**Table of net spin moments per atom: crystals that contain vanadium**

The table below lists the net spin moments per atom of 13 crystals that contain vanadium, calculated at the r2SCAN level with VASP. Structural relaxation was carried out separately, with rev-vdW-DF2, prior to these calculations. Mean atomic masses are taken from the formulae rather than from the calculations.

```
crystal    structure  net moment per atom (μB)  mean atomic mass (u)
VMo3Te8        P-6m2                      0.08                 113.3
VMoTeSe3        P3m1                      0.17                  85.2
HfVTe2S2        P2/m                      0.22                  91.5
VW2SnS8         Imm2                      0.11                  66.2
VMoTe4         P-6m2                      0.17                 109.5
NbVSe2S2       P-3m1                      0.20                  61.0
VMoTeSe2S       P3m1                      0.16                  77.4
V2W2Te7Se       P3m1                      0.17                 120.1
HfVSe2S2       P-3m1                      0.18                  75.2
TaVW2S8         Imm2                      0.16                  71.3
VMoSe2S2        P3m1                      0.16                  61.5
VW3SeS7         P3m1                      0.08                  75.5
HfVTe4          P2/m                      0.25                 123.3
```

Splitting the table, the 3 crystals that contain hafnium give a mean net spin moment per atom of 0.22 μB and the others 0.15 μB. No clear trend links net spin moment per atom with mean atomic mass across these crystals.

Whether each of these crystals can actually be prepared is not shown by such calculations, and some of them are purely hypothetical.